Computed elastic constant C33, volume per atom and elastic constant C44 for crystals that contain tellurium

This table brings together 11 crystals that contain tellurium and reports their elastic constant C33, volume per atom and elastic constant C44, which we compute with PET-OMAD-S in UPET.

```
crystal,C33 (GPa),volume per atom (Å³),C44 (GPa)
AlHgBiTe4 (I-4),26.71,33.9,3.5
KLiHgTe2 (I-4m2),33.27,29.9,3.1
K2HgSnTe4 (I-42m),44.06,32.9,4.6
Cu2HgGeTe4 (I-42m),63.50,28.2,24.8
Cu3SbTe4 (I-42m),68.70,27.4,23.9
Mg2BeHg2Te5 (R3m),74.44,31.6,10.9
NbTe4 (P4/mcc),77.53,28.7,21.2
ZnCdTe2 (R3m),79.73,31.1,16.1
Cd3TeSe2 (P-3m1),86.53,23.8,32.2
Zn5Te3Se2 (R3m),98.19,25.7,20.8
BeCd2TeSe2 (P3m1),101.29,26.0,16.7
```

AlHgBiTe4 has the largest volume per atom in the table, 33.9 Å³, and Cd3TeSe2 the smallest, 23.8 Å³. Crystals with a higher elastic constant C44 tend to have a smaller volume per atom.

One exception involves Cu2HgGeTe4 and Zn5Te3Se2. Although Cu2HgGeTe4 has the higher elastic constant C44, with 24.8 GPa against 20.8 GPa, its volume per atom of 28.2 Å³ is larger than that of Zn5Te3Se2, 25.7 Å³. Of the crystals in the table, 3 contain selenium. Their mean volume per atom is 25.2 Å³, against 30.5 Å³ for the remainder.